For 14 films that contain tin, the work function and surface energy were calculated with PBEsol. The program used was VASP. The table below shows the results.

\begin{tabular}{lrrrr}
\hline
crystal & crystal structure & film & work function (eV) & surface energy (J/m²) \\
\hline
Hf2NiPtSn2(11-20) & R3m & 8.7 Å & 4.349 & 2.039 \\
Ti2ZnSn(110) & Pmmm & 4.7 Å & 4.556 & 1.391 \\
IrSn2(110) & fluorite & 11.2 Å & 4.610 & 1.082 \\
TiSnSe(11-20) & P3m1 & 8.4 Å & 4.459 & 1.012 \\
CuSn(11-20) & NiAs type & 8.2 Å & 4.574 & 0.999 \\
LaSn2(100) & Cmmm & 4.5 Å & 3.331 & 0.954 \\
CuAu2Sn3(11-20) & R-3c & 7.4 Å & 4.292 & 0.796 \\
CuAuSn8(100) & C222 & 9.7 Å & 4.341 & 0.676 \\
InAgSn(010) & Amm2 & 6.9 Å & 4.154 & 0.618 \\
Li2Sn5(100) & P4/mbm & 10.2 Å & 3.874 & 0.584 \\
Ba2Sn(010) & Pnma & 8.3 Å & 2.725 & 0.556 \\
SnPb4Se5(010) & R-3m & 6.4 Å & 4.141 & 0.545 \\
InAuSn(0001) & R-3m & 15.3 Å & 4.182 & 0.492 \\
In3Sn(010) & Cm & 8.3 Å & 4.175 & 0.258 \\
\hline
\end{tabular}

- The surface energy is highest for Hf2NiPtSn2(11-20), at 2.039 J/m², and lowest for In3Sn(010), at 0.258 J/m².
- Crystals with a higher surface energy mostly have a larger work function as well. This is a tendency, not a strict rule.
- Compare LaSn2(100) and InAuSn(0001). LaSn2(100) has the higher surface energy, 0.954 J/m² against 0.492 J/m². Its work function, however, is smaller: 3.331 eV against 4.182 eV.
- Averaged over the 3 crystals that contain indium, the surface energy is 0.456 J/m². Averaged over the rest, it is 0.967 J/m².